# Properties of crystals with the rutile structure: lattice parameter a and minimum direct gap

Calculations with LDA in VASP 6.6.1 supplied the lattice parameter a and minimum direct gap shown below for 8 crystals with the rutile structure. Mean atomic masses are derived from the formulae, not from the calculations.

| crystal | a (Å) | minimum direct gap (eV) | mean atomic mass (u) |
|---|---|---|---|
| SrH2 | 5.31 | 2.0 | 30 |
| HgH2 | 5.00 | 2.2 | 68 |
| CeO2 | 5.03 | 2.3 | 57 |
| CaH2 | 4.93 | 2.3 | 14 |
| MgC2 | 3.89 | 2.6 | 16 |
| ZrO2 | 4.82 | 3.6 | 41 |
| MgH2 | 4.43 | 4.4 | 9 |
| MgF2 | 4.55 | 7.1 | 21 |

As a rule, though not without exceptions, the crystals whose minimum direct gap is larger have the smaller lattice parameter a. Compared with MgC2, MgF2 has the larger minimum direct gap (7.1 eV against 2.6 eV) and yet the larger lattice parameter a (4.55 Å against 3.89 Å).

Descending a group in one element gives the series MgH2 4.43 Å, CaH2 4.93 Å, SrH2 5.31 Å, and the lattice parameter a rises at every step. The lattice parameter a is largest for SrH2 and smallest for MgC2, the two values being 5.31 Å and 3.89 Å.